The lattice parameter c and mean nearest-neighbour distance of selected crystals of space group I-42m, as calculated

Each row of the table corresponds to one of 6 crystals of space group I-42m and gives its lattice parameter c and mean nearest-neighbour distance. The values were calculated with HSE12s using the unnamed plane-wave code. The calculations say nothing about whether each of these crystals can be made, and a number of them exist only on paper.

```
crystal       c (Å)  mean nearest-neighbour distance (Å)
CdAu2GeTe4  12.4819                               2.6826
In4CN2O     10.1669                               2.1559
Al4CN2O      8.9208                               1.8980
CdAu2SiTe4  12.3681                               2.6308
CdAu2SnTe4  12.7862                               2.7626
Ga4CN2O      9.1676                               1.9465
```

Of all entries, CdAu2SnTe4 has the largest lattice parameter c, at 12.7862 Å, while Al4CN2O has the smallest lattice parameter c, at 8.9208 Å. Sorted by lattice parameter c, the crystals appear in precisely the same sequence as when sorted by mean nearest-neighbour distance. For the 3 crystals that contain cadmium, the mean lattice parameter c comes to 12.5454 Å, against 9.4184 Å for the other entries. In the series CdAu2SiTe4 12.3681 Å, CdAu2GeTe4 12.4819 Å, CdAu2SnTe4 12.7862 Å, where only one element changes as it moves down its group, the lattice parameter c rises at every step.